Calculations with EAM in LAMMPS 22 Jul 2025 gave the surface energy and mean nearest-neighbour distance shown here. The set covers 9 films with (11-20) faces that contain gold.

```
crystal         crystal structure   film  surface energy (J/m²)  mean nearest-neighbour distance (Å)
Cu2Au(11-20)            CdI2 type  4.1 Å                  1.682                                2.501
AuPt(11-20)               WC type  7.0 Å                  1.593                                2.662
Cu3Au(11-20)                 R-3m  5.4 Å                  1.553                                2.504
AuPd(11-20)                  R-3m  4.2 Å                  1.465                                2.641
AgAu2Pd(11-20)              P-6m2  5.8 Å                  1.256                                2.698
AgAu(11-20)                  R-3m  4.3 Å                  1.163                                2.711
AgAu2(11-20)                P-3m1  4.3 Å                  1.136                                2.691
Ag3Au(11-20)                 R-3m  4.4 Å                  1.125                                2.744
Ag6Au(11-20)                  R-3  7.6 Å                  1.111                                2.788
```

The mean nearest-neighbour distance spans from 2.501 Å for Cu2Au(11-20) to 2.788 Å for Ag6Au(11-20). A larger mean nearest-neighbour distance usually goes with a lower surface energy in this table. The trend fails for AuPt(11-20) against Cu3Au(11-20). Mean nearest-neighbour distance: 2.662 Å and 2.504 Å. Surface energy: 1.593 J/m² and 1.553 J/m². The surface energy of AuPt(11-20) is higher despite the larger mean nearest-neighbour distance.